The table lists ionisation energy and minimum direct gap for 12 films with (100) faces, calculated with PBE in CP2K.

| crystal | crystal structure | film | ionisation energy (eV) | minimum direct gap (eV) |
|---|---|---|---|---|
| HfO2(100) | P4_2/nmc | 7.1 Å | 6.03 | 4.0 |
| K5Br2Cl3(100) | C2/m | 19.9 Å | 6.17 | 3.7 |
| ZrO2(100) | P4_2/nmc | 7.2 Å | 6.13 | 3.6 |
| HfTiO4(100) | C2/m | 5.1 Å | 5.96 | 2.8 |
| HgWTeO6(100) | P-42_1m | 10.6 Å | 7.50 | 2.4 |
| SrCaTi2O6(100) | – | 8 Å, O at the surface | 6.18 | 2.4 |
| CaPbO2(100) | Pmma | 4.9 Å | 3.68 | 2.1 |
| Al6AsP4N(100) | – | 8 Å, N at the surface | 5.26 | 1.6 |
| GaInN2(100) | Pmn2_1 | 6.8 Å | 5.55 | 0.9 |
| In5As2P3(100) | Imm2 | 6.4 Å | 5.05 | 0.9 |
| Sr2PdO3(100) | Immm | 3.6 Å | 1.60 | 0.8 |
| K2PdAs2(100) | Cmcm | 13.2 Å | 2.50 | 0.2 |

The minimum direct gap and the ionisation energy largely follow each other: a larger minimum direct gap usually comes with a higher ionisation energy. The trend does not hold for HfO2(100) and HgWTeO6(100). With 4.0 eV against 2.4 eV, the minimum direct gap of HfO2(100) is larger, while its ionisation energy, 6.03 eV against 7.50 eV, is lower. Of the crystals listed, 3 contain arsenic. Their mean minimum direct gap is 0.9 eV, compared with 2.5 eV for the others. The minimum direct gap ranges from 0.2 eV for K2PdAs2(100) to 4.0 eV for HfO2(100).